**Crystals that contain selenium and their calculated minimum direct gaps**

Calculated minimum direct gaps for 17 crystals that contain selenium are given in the table. The calculations used TASK as implemented in GPAW 26.7.0. Before these calculations, the structures were relaxed with a different method, rev-vdW-DF2. The mean atomic mass requires no calculation beyond the formula itself.

| crystal | minimum direct gap (eV) | mean atomic mass (u) |
|---|---|---|
| Sn2SeS (P2_1/m) | 1.6 | 87.1 |
| GaSe (P6_3/mmc) | 2.1 | 74.3 |
| MgSnSe2 (P4mm) | 1.8 | 75.2 |
| Zn5Sn3TeSe7 (Pm) | 2.5 | 85.2 |
| Mo2Te3Se (P3m1) | 0.8 | 108.9 |
| GePSe3 (C2/m) | 1.6 | 68.1 |
| Ge2SeS (R-3m) | 0.3 | 64.1 |
| Sn8Se7S (Cm) | 1.6 | 95.9 |
| Ge4Se3S (Pm) | 1.6 | 69.9 |
| WSe2 (P6_3/mmc) | 1.7 | 113.9 |
| Ge8Se7S (Cm) | 1.5 | 72.9 |
| Pb8Se7S (Amm2) | 1.3 | 140.2 |
| ScGe2SbSe5 (P3m1) | 1.0 | 78.5 |
| GeSnTeSe (Pmn2_1) | 1.1 | 99.5 |
| Ge2SeS (Amm2) | 1.4 | 64.1 |
| SnPSe3 (C2/m) | 1.4 | 77.3 |
| MoSe2 (P6_3/mmc) | 1.6 | 84.6 |

The minimum direct gap and the mean atomic mass vary largely independently of each other in these data. Ge2SeS (R-3m) shows the smallest minimum direct gap (0.3 eV), and Zn5Sn3TeSe7 the largest (2.5 eV).